### Results for crystals that contain cobalt: maximum atomic spin moment, density of states near the Fermi level and degree of spin polarisation near the Fermi level

In the table below are the maximum atomic spin moment, density of states near the Fermi level and degree of spin polarisation near the Fermi level of 12 crystals that contain cobalt. These values were not taken from elsewhere but calculated by us with PBEsol in FLEUR. All calculations start from structures that had previously been relaxed with PBE. Unlike the other columns, the mean atomic mass was not calculated but taken from the formula of each crystal.

```json
[
  {"crystal": "Fe5Co3Pt2", "structure": "P4/mmm", "mean atomic mass (u)": 85, "max. spin moment of an atom (μB)": 3.062, "DOS within 0.2 eV of the Fermi level (states/eV per atom)": 0.8, "degree of spin polarisation (%)": 57},
  {"crystal": "Hf2CoPt3Si4", "structure": "C222", "mean atomic mass (u)": 111, "max. spin moment of an atom (μB)": 0.656, "DOS within 0.2 eV of the Fermi level (states/eV per atom)": 0.5, "degree of spin polarisation (%)": 12},
  {"crystal": "FeCoB", "structure": "Fmmm", "mean atomic mass (u)": 42, "max. spin moment of an atom (μB)": 1.912, "DOS within 0.2 eV of the Fermi level (states/eV per atom)": 0.8, "degree of spin polarisation (%)": 23},
  {"crystal": "CoCu2Ag", "structure": "Pmmm", "mean atomic mass (u)": 73, "max. spin moment of an atom (μB)": 1.594, "DOS within 0.2 eV of the Fermi level (states/eV per atom)": 1.0, "degree of spin polarisation (%)": 68},
  {"crystal": "FeCoPd2", "structure": "F-43m", "mean atomic mass (u)": 82, "max. spin moment of an atom (μB)": 3.049, "DOS within 0.2 eV of the Fermi level (states/eV per atom)": 1.0, "degree of spin polarisation (%)": 69},
  {"crystal": "Co3Ag5Ru2", "structure": "P-6m2", "mean atomic mass (u)": 92, "max. spin moment of an atom (μB)": 1.507, "DOS within 0.2 eV of the Fermi level (states/eV per atom)": 0.8, "degree of spin polarisation (%)": 15},
  {"crystal": "MnFeCo3Ni3", "structure": "P-4m2", "mean atomic mass (u)": 58, "max. spin moment of an atom (μB)": 2.765, "DOS within 0.2 eV of the Fermi level (states/eV per atom)": 1.1, "degree of spin polarisation (%)": 19},
  {"crystal": "FeCoNiPt", "structure": "Pmmm", "mean atomic mass (u)": 92, "max. spin moment of an atom (μB)": 2.949, "DOS within 0.2 eV of the Fermi level (states/eV per atom)": 0.8, "degree of spin polarisation (%)": 50},
  {"crystal": "Co2PdPt", "structure": "Pmmm", "mean atomic mass (u)": 105, "max. spin moment of an atom (μB)": 1.946, "DOS within 0.2 eV of the Fermi level (states/eV per atom)": 1.2, "degree of spin polarisation (%)": 71},
  {"crystal": "CoCuPt2", "structure": "Pmmm", "mean atomic mass (u)": 128, "max. spin moment of an atom (μB)": 2.045, "DOS within 0.2 eV of the Fermi level (states/eV per atom)": 0.9, "degree of spin polarisation (%)": 59},
  {"crystal": "Al3Co4Si", "structure": "R3", "mean atomic mass (u)": 43, "max. spin moment of an atom (μB)": 0.278, "DOS within 0.2 eV of the Fermi level (states/eV per atom)": 0.9, "degree of spin polarisation (%)": 1},
  {"crystal": "Co2IrRu", "structure": "C2/m", "mean atomic mass (u)": 103, "max. spin moment of an atom (μB)": 1.254, "DOS within 0.2 eV of the Fermi level (states/eV per atom)": 1.4, "degree of spin polarisation (%)": 8}
]
```

Looking across the table, the maximum atomic spin moment and the degree of spin polarisation near the Fermi level mostly move together, so that a larger maximum atomic spin moment usually comes with a higher degree of spin polarisation near the Fermi level. The comparison between Fe5Co3Pt2 and Co2PdPt runs the other way. Although the maximum atomic spin moment of Fe5Co3Pt2 is larger, at 3.062 μB against 1.946 μB, its degree of spin polarisation near the Fermi level is lower, at 57 % against 71 %. MnFeCo3Ni3 and CoCu2Ag form a further exception: MnFeCo3Ni3 has the larger maximum atomic spin moment of the two (2.765 μB against 1.594 μB), yet its degree of spin polarisation near the Fermi level of 19 % is lower than the 68 % of CoCu2Ag. Although the maximum atomic spin moment of FeCoB (1.912 μB) is very close to that of Co2PdPt (1.946 μB), the two differ clearly in degree of spin polarisation near the Fermi level, with 23 % against 71 %. Among these crystals, Co2PdPt has the highest degree of spin polarisation near the Fermi level, at 71 %, while Al3Co4Si has the lowest, at 1 %.